The table below lists the elastic constant C44 and band gap of 8 crystals of space group P4mm, as calculated with LDA in VASP. The column of mean atomic masses was derived from the formulas, not from the calculations.

```
crystal	C44 (GPa)	band gap (eV)	mean atomic mass (u)
CsKHI	0.44	2.743	74.98
NaTi2BiO6	9.46	2.266	42.37
CoNiSiGe	115.42	0.000	54.59
HfCrW2N2	139.31	0.000	104.36
FeCoNiPt	154.91	0.000	92.14
BaCaCl2F2	26.18	4.762	47.72
Sr2HfTiO6	86.92	2.545	49.76
Nb2Cr2CN	126.19	0.000	52.64
```

Of the crystals listed, FeCoNiPt has the highest elastic constant C44 (154.91 GPa), while CsKHI has the lowest elastic constant C44 (0.44 GPa). As a rule, though not without exceptions, the band gap is smaller for those crystals whose elastic constant C44 is higher. An exception to this is found in BaCaCl2F2 and CsKHI. The elastic constant C44 of BaCaCl2F2 is higher (26.18 GPa against 0.44 GPa), yet its band gap is larger, at 4.762 eV compared with 2.743 eV.

It should be kept in mind that such calculations cannot establish whether every crystal listed can be made. Some are known only on paper.